Below are the defect formation energy and outward shift of the neighbours of 12 point defects in crystals that contain aluminium. All values were calculated at the PET-OMat-S level with UPET.

| crystal | crystal structure | defect | defect formation energy (eV) | mean outward shift of neighbours (Å) |
|---|---|---|---|---|
| Al3GaIn2P6 | Cm | Al vacancy (site 2 of 2), cell of 35 atoms | 4.8 | -0.12 |
| GaAlAs2 | R3m | Al vacancy (site 1 of 2), cell of 31 atoms | 3.5 | -0.10 |
| GaAlN2 | P3m1 | Al-on-Ga antisite, −2% biaxial strain in the (0001) plane, cell of 36 atoms | -2.0 | -0.05 |
| AlGa4Sb3As2 | R3m | Sb vacancy (next to 1 Al and 3 Ga), cell of 29 atoms | 2.6 | -0.31 |
| Al4CuRh | I422 | Al vacancy, cell of 23 atoms | 1.4 | -0.01 |
| Al2Ga2InSb5 | R3m | In-on-Al antisite (site 1 of 2), cell of 30 atoms | 0.1 | 0.12 |
| Na3AlP2 | Ibam | Al vacancy, cell of 23 atoms | 4.3 | 0.17 |
| Al2AsP | R3m | Al-on-P antisite (site 2 of 2), cell of 32 atoms | 3.8 | 0.17 |
| Al4CoNiRu2 | R-3m | Ni-on-Al antisite (14-fold site), cell of 32 atoms | 2.0 | -0.01 |
| TiNbAl12W2 | Pmmm | W-on-Al antisite (site 1 of 6), cell of 32 atoms | 1.2 | 0.00 |
| Al3SbP2 | Cc | P vacancy (site 2 of 2), cell of 35 atoms | 3.7 | -0.06 |
| Al2Fe | Fddd | Al vacancy, cell of 47 atoms | 1.1 | -0.08 |

Of the crystals listed, 5 contain gallium. Their mean outward shift of the neighbours is -0.09 Å, while the others have a mean of 0.03 Å. Within this table, knowing the outward shift of the neighbours of a crystal tells one little about its defect formation energy.

The defect energies are for neutral defects, with atoms exchanged against the pure elements.